# Crystals of three elements: density of states near the Fermi level and Fermi velocity

Using Quantum ESPRESSO with PBE+D2, we computed the density of states near the Fermi level and Fermi velocity of 8 crystals of three elements. The table summarizes the results. Geometries were relaxed with PBE+D3(BJ) before the runs reported here. No calculation is needed for the mean atomic mass, which the formula fixes.

```
crystal  structure  DOS within 0.2 eV of the Fermi level (states/eV per atom)  mean atomic mass (u)  mean Fermi velocity (×10⁵ m/s)
ZnSiN2       P-6m2                                                      0.273                  30.4                            5.09
NbSbCl         R3m                                                      0.511                  83.4                            4.33
CdSiN2       P-6m2                                                      0.478                  42.1                            3.72
CuSnO2        P4mm                                                      0.414                  53.6                            3.52
NbSbI          R3m                                                      0.986                 113.9                            2.65
NbSeS          R3m                                                      0.884                  68.0                            2.33
VAsBr         P3m1                                                      0.722                  68.6                            2.11
MgSiN2       P-6m2                                                      0.611                  20.1                            2.05
```

On the whole, entries whose Fermi velocity is higher show a lower density of states near the Fermi level. NbSbI runs against this trend: its Fermi velocity is higher than that of MgSiN2 (2.65 ×10⁵ m/s against 2.05 ×10⁵ m/s), yet its density of states near the Fermi level, at 0.986 states/eV per atom, is higher than the 0.611 states/eV per atom of MgSiN2. Here too the tendency fails, for NbSbCl and CuSnO2. NbSbCl has the higher Fermi velocity (4.33 ×10⁵ m/s against 3.52 ×10⁵ m/s), and still its density of states near the Fermi level is higher (0.511 states/eV per atom against 0.414 states/eV per atom for CuSnO2).